Calculated minimum optical phonon frequency, volume per atom and maximum zone-centre phonon frequency without LO shift of crystals of 5 elements

Below are the minimum optical phonon frequency, volume per atom and maximum zone-centre phonon frequency without LO shift of 18 crystals of 5 elements, obtained from SevenNet-l3i5 calculations in SevenNet 0.13.0.

| crystal | min. optical phonon at Γ (cm⁻¹) | volume per atom (Å³) | max. phonon at Γ, no LO shift (cm⁻¹) |
|---|---|---|---|
| BaSrZrPbO6 (F-43m) | -148 | 15.6 | 748.0 |
| MgCd2Cu2HgO6 (Cm) | 25 | 14.5 | 483.6 |
| Na3Ta2NbB2O12 (Amm2) | -88 | 13.1 | 1338.8 |
| CdCu2SiSe2S2 (Fmm2) | 49 | 21.3 | 442.2 |
| BaNiWSnO6 (F-43m) | -140 | 13.3 | 799.6 |
| CaTi2PbSeO5 (Amm2) | 43 | 16.1 | 774.7 |
| Mg4Zr2SiGeN8 (P1) | 122 | 13.1 | 774.1 |
| HfTiInCuO6 (R3) | 82 | 12.2 | 629.1 |
| Al8CoCuRh2Ru4 (Cmmm) | 99 | 13.4 | 374.7 |
| Li4Ti2SiSnO10 (P-4m2) | -95 | 11.4 | 876.3 |
| TaNb3Ge4Sb2As2 (I4mm) | 51 | 18.4 | 299.1 |
| CaRuPbBiO6 (F-43m) | -231 | 14.8 | 704.8 |
| NdTaZnPbO6 (F-43m) | -241 | 13.2 | 813.4 |
| Sr2Au2SeSF2 (P4mm) | -95 | 19.8 | 281.6 |
| SrZrHfPbO6 (Pm) | 52 | 14.7 | 716.6 |
| Li2Hg2Sn2Sb3As (Fmm2) | -38 | 29.4 | 222.0 |
| Li2Au2Sn2Sb3As (Fmm2) | 14 | 26.8 | 240.8 |
| BaZrNbPbO6 (Pmm2) | -66 | 14.7 | 638.5 |

- Ordered by volume per atom, the crystals fall roughly into the reverse order of maximum zone-centre phonon frequency without LO shift.
- One departure from this trend concerns CaTi2PbSeO5 and HfTiInCuO6. Although the volume per atom of CaTi2PbSeO5 is larger (16.1 Å³ versus 12.2 Å³), its maximum zone-centre phonon frequency without LO shift is higher (774.7 cm⁻¹ versus 629.1 cm⁻¹).
- BaSrZrPbO6 and Al8CoCuRh2Ru4 also break the trend: the volume per atom of BaSrZrPbO6 is larger, at 15.6 Å³ compared with 13.4 Å³, yet its maximum zone-centre phonon frequency without LO shift is higher, at 748.0 cm⁻¹ compared with 374.7 cm⁻¹.
- At the top of the volume per atom scale stands Li2Hg2Sn2Sb3As with 29.4 Å³, at the bottom Li4Ti2SiSnO10 with 11.4 Å³.
- Na3Ta2NbB2O12 and BaNiWSnO6 are almost alike in volume per atom, at 13.1 Å³ and 13.3 Å³, while their values of maximum zone-centre phonon frequency without LO shift, 1338.8 cm⁻¹ and 799.6 cm⁻¹, are well apart.

The phonon frequencies listed here follow the usual convention: imaginary frequencies appear as negative values, and their presence means the structure is not stable as given. The calculations leave open whether each of these crystals can be made, and several exist only as theoretical structures.